# Distance to the site's neighbours, substitution energy and change in volume per atom for a set of gallium-doped crystals

For 8 gallium-doped crystals, the distance to the site's neighbours, substitution energy and change in volume per atom were calculated with SevenNet-l3i5 using SevenNet. The results are given below.

```
crystal,crystal structure,defect,mean distance to neighbours (Å),substitution energy (eV),change in volume (%)
ZnCdSe2,R3m,"Ga-doped, cell of 28 atoms",2.47,-0.2,-1.5
MgCu4Sn,F-43m,"Ga-doped, cell of 24 atoms",2.92,0.1,-1.2
InPt7,Fm-3m,"Ga-doped, cell of 64 atoms",2.79,-0.3,-0.4
Si9Ge,R3m,"Ga-doped, cell of 40 atoms",2.41,0.2,0.3
NiCu6Pt,P4/mmm,"Ga-doped, cell of 32 atoms",2.59,-0.4,0.6
CoNi3Si8,Pmmm,"Ga-doped, cell of 24 atoms",2.41,-0.1,0.7
TaSi5C6,P3m1,"Ga-doped, cell of 48 atoms",2.03,1.6,0.9
HfGeO4,I4_1/a,"Ga-doped, cell of 24 atoms",1.88,1.2,1.0
```

Of the crystals listed, Ga-doped HfGeO4 has the largest change in volume per atom (1.0 %) and Ga-doped ZnCdSe2 the smallest change in volume per atom (-1.5 %). Across the table, the change in volume per atom generally falls as the distance to the site's neighbours rises. Ga-doped InPt7 and Ga-doped ZnCdSe2 run against this tendency: Ga-doped InPt7 has the larger distance to the site's neighbours (2.79 Å against 2.47 Å), yet its change in volume per atom is larger (-0.4 % against -1.5 %).